## The density and volume per atom of crystals that contain germanium as calculated

For 7 crystals that contain germanium, the following table gives the density and volume per atom. These values come from calculations with PBE+D3(BJ), carried out in CP2K. Unlike the other columns, the mean atomic mass is not computed from the calculations. It is fixed by the formula alone.

```
crystal   structure  density (g/cm³)  volume per atom (Å³)  mean atomic mass (u)
Si5GeC6        P31m            3.741                  10.5                 23.76
Si4Ge3C        Amm2            3.885                  18.3                 42.78
Cs2GeF6       Fm-3m            4.000                  20.9                 50.27
Ca3SiGe5         R3            4.148                  22.7                 56.83
NaZn2Ge2     I4/mmm            5.224                  19.0                 59.80
GeO2         rutile            6.004                   9.6                 34.88
GeSnO4      P-42_1m            6.357                  11.1                 42.56
```

Of all the crystals in the table, GeSnO4 has the highest density, at 6.357 g/cm³, whereas Si5GeC6 has the lowest density, at 3.741 g/cm³. The volume per atom does not appear to follow the density in any clear way for these crystals. Density follows directly from two quantities: the mean atomic mass and the volume per atom. Dividing the first, in u, by the second, in Å³, and multiplying by 1.6605 yields the density in g/cm³. The 3 crystals that contain silicon have a mean density of 3.925 g/cm³, compared with 5.396 g/cm³ for the remaining ones.